Volume per atom, band gap and density of crystals that contain sulfur

For 8 crystals that contain sulfur, volume per atom, band gap and density were calculated with r2SCAN+D3(BJ)-ATM, using the unnamed plane-wave code. The results are tabulated below. Unlike the other columns, mean atomic mass is fixed by the formula.

| crystal | structure | volume per atom (Å³) | mean atomic mass (u) | band gap (eV) | density (g/cm³) |
|---|---|---|---|---|---|
| Cu2GeS3 | Cc | 18.0 | 49 | 0.5 | 4.538 |
| ZnIn2S4 | P6_3mc | 22.8 | 60 | 0.5 | 4.404 |
| HfTiSi2S8 | I-4m2 | 19.9 | 45 | 1.1 | 3.746 |
| TaNbS5 | P1 | 22.8 | 62 | 0.5 | 4.511 |
| La2SeS | P4/mmm | 26.7 | 97 | 0.0 | 6.043 |
| Mg2ZnCd2S5 | Imm2 | 22.8 | 50 | 2.6 | 3.639 |
| NaNdS2 | R-3m | 23.8 | 58 | 1.3 | 4.038 |
| Zn3Hg3Se2S4 | P1 | 23.3 | 90 | 0.6 | 6.425 |

Mg2ZnCd2S5 has the largest band gap, 2.6 eV. La2SeS has the smallest, 0.0 eV. In most pairs of crystals, the one with the higher density has the smaller band gap. The tendency does not hold for Zn3Hg3Se2S4 and Cu2GeS3. Despite a higher density (6.425 g/cm³ against 4.538 g/cm³), Zn3Hg3Se2S4 has a larger band gap, 0.6 eV against 0.5 eV.

Some of these crystals exist only on paper. The calculations do not show which of them can be made.